We tabulate the change in volume per atom and distance to the site's neighbours for 11 point defects in crystals that contain tellurium. Every entry was calculated. The method is PBE+D3(BJ), and the program is GPAW.

```json
[
  {"crystal": "IrTe2", "crystal structure": "CdI2 type", "defect": "Bi-doped, cell of 27 atoms", "change in volume (%)": 3.5, "mean distance to neighbours (Å)": 2.9840},
  {"crystal": "GaTe", "crystal structure": "P-6m2", "defect": "Pb-doped, cell of 32 atoms", "change in volume (%)": 2.0, "mean distance to neighbours (Å)": 2.8996},
  {"crystal": "In2Sb2Te5Se", "crystal structure": "Cm", "defect": "20% Bi", "change in volume (%)": 0.6, "mean distance to neighbours (Å)": 3.0940},
  {"crystal": "Zr2AlAsTe2", "crystal structure": "P-4m2", "defect": "25% Ge", "change in volume (%)": 0.0, "mean distance to neighbours (Å)": 2.7794},
  {"crystal": "NbWTe2Se2", "crystal structure": "P3m1", "defect": "I-doped, cell of 36 atoms", "change in volume (%)": -0.2, "mean distance to neighbours (Å)": 2.7692},
  {"crystal": "Mo2TeSe3", "crystal structure": "Pmn2_1", "defect": "V-doped, cell of 24 atoms", "change in volume (%)": -0.5, "mean distance to neighbours (Å)": 2.5694},
  {"crystal": "BiSbTe3", "crystal structure": "R-3m", "defect": "P-doped, cell of 30 atoms", "change in volume (%)": -2.3, "mean distance to neighbours (Å)": 2.6578},
  {"crystal": "Hf2TeSe3", "crystal structure": "P-3m1", "defect": "12.5% Nb", "change in volume (%)": -2.5, "mean distance to neighbours (Å)": 2.6930},
  {"crystal": "GaInTeSe", "crystal structure": "R3m", "defect": "25% Hg, −2.4% biaxial strain in the (0001) plane", "change in volume (%)": -2.9, "mean distance to neighbours (Å)": 2.6619},
  {"crystal": "MoTeS", "crystal structure": "P6_3mc", "defect": "25% N", "change in volume (%)": -3.9, "mean distance to neighbours (Å)": 2.0432},
  {"crystal": "TaTeS", "crystal structure": "P-6m2", "defect": "25% N", "change in volume (%)": -5.4, "mean distance to neighbours (Å)": 2.0910}
]
```

The distance to the site's neighbours mostly grows with the change in volume per atom. A few crystals may break this pattern. V-doped Mo2TeSe3 and Hf2TeSe3 with 12.5% Nb go against this tendency. V-doped Mo2TeSe3 has the larger change in volume per atom, -0.5 % against -2.5 %. Yet its distance to the site's neighbours is smaller, 2.5694 Å against 2.6930 Å. The largest change in volume per atom belongs to Bi-doped IrTe2, with 3.5 %. The smallest belongs to TaTeS with 25% N, with -5.4 %.